## The formation energy, density and lattice parameter a of crystals of space group Im-3

My calculations with PET-OMat-S in UPET 0.3.1 gave the formation energy, density and lattice parameter a of the 17 crystals of space group Im-3 shown in the table. Unlike the other columns, the mean atomic mass comes from the formula and not from the calculations.

```
crystal    formation energy (eV/atom)  density (g/cm³)  mean atomic mass (u)  a (Å)
CeFe4P12                        −0.66             5.17                    43   7.79
LaFe4P12                        −0.64             5.10                    43   7.82
LaRu4Sb12                       −0.34             8.05                   118   9.39
CeRu4Sb12                       −0.31             8.08                   118   9.38
CaFe4Sb12                       −0.15             7.38                   101   9.19
NiSb3                           −0.14             7.15                   106   9.24
Al12Mo                          −0.13             3.18                    32   7.59
CaOs4Sb12                       −0.11             8.96                   133   9.43
NbAl12                          −0.09             3.07                    32   7.67
Al12W                           −0.09             3.85                    39   7.59
TiGa12                          −0.08             6.26                    68   7.77
NaFe4Sb12                       −0.08             7.27                   100   9.21
TaAl12                          −0.07             3.72                    39   7.67
NbGa12                          −0.05             6.61                    72   7.76
Ga12Mo                          −0.03             6.75                    72   7.71
FeSb3                           −0.02             7.21                   105   9.19
Ga12W                            0.03             7.36                    79   7.72
```

When I compared the mean atomic mass with the density, a higher mean atomic mass was most of the time linked to a higher density. An example that breaks the pattern is NiSb3 compared with Ga12W. Its mean atomic mass (106 u) is higher than that of Ga12W (79 u), and still its density (7.15 g/cm³) is lower than the 7.36 g/cm³ of Ga12W.

The mean atomic mass divided by the volume per atom gives the density. If the mass is in u and the volume in Å³, the result times 1.6605 is the density in g/cm³. I found the highest density for CaOs4Sb12, at 8.96 g/cm³, while the lowest belongs to NbAl12, at 3.07 g/cm³. For the 4 crystals that contain aluminium, I got a mean density of 3.46 g/cm³, compared with 7.03 g/cm³ for all other crystals in the table.